We calculated the outward shift of the neighbours, defect formation energy, gap between filled and empty levels and maximum shift of a host atom of 11 tellurium vacancies in crystals that contain selenium. The method was PBE, and the program was VASP.

```
crystal      crystal structure                                       defect  mean outward shift of neighbours (Å)  defect formation energy (eV)  gap between filled and empty levels (eV)  max. shift of a host atom (Å)
AgBiTeSe                   R3m                 Te vacancy, cell of 27 atoms                                 -0.60                           1.2                                     0.501                            1.5
Sb2Te2Se                    Pm   Te vacancy (site 1 of 4), cell of 29 atoms                                 -0.15                           1.2                                     0.280                            0.5
Sb4Te5Se                    Cm   Te vacancy (site 5 of 5), cell of 29 atoms                                 -0.10                           1.4                                     0.315                            0.5
Sb6Te8Se                    Cm   Te vacancy (site 2 of 8), cell of 29 atoms                                 -0.11                           1.4                                     0.184                            0.8
Cd4TeSe3                  P3m1                 Te vacancy, cell of 31 atoms                                 -0.27                           2.2                                     0.613                            0.7
Cd8Te6SeS                 Pmm2   Te vacancy (site 3 of 3), cell of 31 atoms                                 -0.13                           2.3                                     0.951                            0.9
MgCd2Te2Se                P3m1  Te vacancy (next to 4 Cd), cell of 23 atoms                                 -0.10                           2.4                                     1.105                            1.2
MgZnTeSe                  P3m1                 Te vacancy, cell of 35 atoms                                 -0.25                           2.5                                     0.452                            0.7
Zn4Te2SeS                 P3m1   Te vacancy (site 2 of 2), cell of 31 atoms                                 -0.09                           2.6                                     0.707                            1.2
Mg3TeSeS                  P3m1                 Te vacancy, cell of 53 atoms                                 -0.30                           2.7                                     1.392                            0.6
Mg2Zn3Te4Se                R3m   Te vacancy (site 4 of 4), cell of 29 atoms                                 -0.31                           3.1                                     0.571                            0.5
```

Of all crystals listed, the Te vacancy in Zn4Te2SeS has the largest outward shift of the neighbours (-0.09 Å). The Te vacancy in AgBiTeSe has the smallest outward shift of the neighbours (-0.60 Å). Knowing the maximum shift of a host atom of a crystal in this table does not help predict its outward shift of the neighbours. The mean outward shift of the neighbours is -0.12 Å for the 3 crystals that contain antimony. It is -0.26 Å for all other crystals listed. Only neutral defects are included. Their energies assume that atoms are exchanged with the pure elements.